The table lists the volumes per atom of 8 crystals that contain tin, as calculated with r2SCAN+D3(BJ)+SOC in the unnamed plane-wave code. The mean atomic mass is not a result of the calculations but follows directly from the formula.

| crystal | structure | mean atomic mass (u) | volume per atom (Å³) |
|---|---|---|---|
| Sn3N4 | Fd-3m | 59 | 13.053 |
| Sn3N4 | I-43d | 59 | 14.648 |
| Ti3Sn | Pmmn | 66 | 17.481 |
| InAg6Sn | Pmm2 | 110 | 18.650 |
| CdCu2SnSeS3 | Cm | 67 | 21.606 |
| CdCu2SnSe2S2 | Fmm2 | 73 | 22.412 |
| CdCu2SnSe3S | Cm | 78 | 23.248 |
| SiSn | P6_3mc | 73 | 26.840 |

The volume per atom is mostly larger where the mean atomic mass is higher. Against this trend, the volume per atom of InAg6Sn (18.650 Å³) is smaller than that of SiSn (26.840 Å³), even though the mean atomic mass of InAg6Sn (110 u) is higher than that of SiSn (73 u). The largest volume per atom in the table is found for SiSn (26.840 Å³), the smallest for Sn3N4 (Fd-3m) (13.053 Å³). For the 3 crystals that contain sulfur, the volume per atom averages 22.422 Å³, whereas the remaining crystals average 18.134 Å³.